Values: maximum atomic spin moment, volume per atom and formation energy of 18 crystals of space group I4/mcm, obtained from PBE+U calculations run in VASP.

| crystal | max. spin moment of an atom (μB) | volume per atom (Å³) | formation energy (eV/atom) |
|---|---|---|---|
| GdMg9Pb4 | 7.1 | 26.28 | 0.01 |
| Ca4GdSiGe2 | 7.0 | 27.06 | -0.55 |
| SrGd2ZnSe5 | 6.9 | 25.50 | -1.81 |
| EuFe4Co5Ge4 | 6.7 | 13.74 | -0.15 |
| EuNi9Ge4 | 6.7 | 13.40 | -0.35 |
| MnAuF4 | 4.7 | 13.42 | -2.01 |
| BaMn2B2O6 | 4.6 | 14.80 | -2.62 |
| CaMn2B2O6 | 4.6 | 12.62 | -2.57 |
| CdFeF4 | 3.8 | 13.05 | -2.50 |
| Ba3CoO4F | 2.9 | 17.34 | -2.78 |
| Ba3MnO5 | 2.9 | 17.74 | -2.66 |
| Ca3CrO4F | 2.8 | 13.05 | -3.04 |
| SrLa2CoO5 | 2.6 | 15.12 | -3.08 |
| Na4NiCuF8 | 1.9 | 13.48 | -2.56 |
| SrNi2B2O6 | 1.8 | 12.68 | -2.33 |
| BaNi2B2O6 | 1.8 | 14.12 | -2.30 |
| ScV2F11 | 1.0 | 12.81 | -3.27 |
| Sr3VO5 | 0.9 | 15.53 | -2.94 |

The highest formation energy belongs to GdMg9Pb4 (0.01 eV/atom), the lowest to ScV2F11 (-3.27 eV/atom). Where the maximum atomic spin moment is larger, the formation energy tends to be higher too. Compare BaMn2B2O6 and BaNi2B2O6: the maximum atomic spin moment is 4.6 μB against 1.8 μB, so larger for BaMn2B2O6, but the formation energy of BaMn2B2O6, -2.62 eV/atom, is lower than the -2.30 eV/atom of BaNi2B2O6. Averaged over the 3 crystals that contain germanium, the formation energy is -0.35 eV/atom, against -2.43 eV/atom for the remainder.